Below are 12 crystals of space group Pm-3m with their transverse speed of sound, density and longitudinal speed of sound. All values are calculated: PET-OMAD-S, run in UPET.

\begin{tabular}{lrrr}
\hline
crystal & transverse speed of sound (km/s) & density (g/cm³) & longitudinal speed of sound (km/s) \\
\hline
K8Se3S & 1.943 & 2.3 & 3.59 \\
SrCa3S4 & 3.565 & 3.0 & 6.00 \\
Na4HI3 & 1.746 & 3.2 & 3.05 \\
RbAg3Cl4 & 1.442 & 4.9 & 3.17 \\
Zr4As3N & 2.967 & 7.0 & 5.62 \\
Zn3GaN & 1.317 & 6.6 & 4.13 \\
Ca4SeS3 & 3.572 & 3.0 & 6.01 \\
Mg8SiSn3 & 2.833 & 3.3 & 4.81 \\
LiAg3Br4 & 1.340 & 6.0 & 3.12 \\
MgZn3O4 & 3.753 & 6.1 & 6.86 \\
Li4HI3 & 2.001 & 3.6 & 3.42 \\
Zr4AsN3 & 3.802 & 7.1 & 6.77 \\
\hline
\end{tabular}

- In this table the longitudinal speed of sound does not follow the density in any clear way.
- Zr4AsN3 has the highest density in the table, 7.1 g/cm³. K8Se3S has the lowest, 2.3 g/cm³.
- The density hardly differs between LiAg3Br4 (6.0 g/cm³) and MgZn3O4 (6.1 g/cm³). The longitudinal speed of sound does: 3.12 km/s against 6.86 km/s.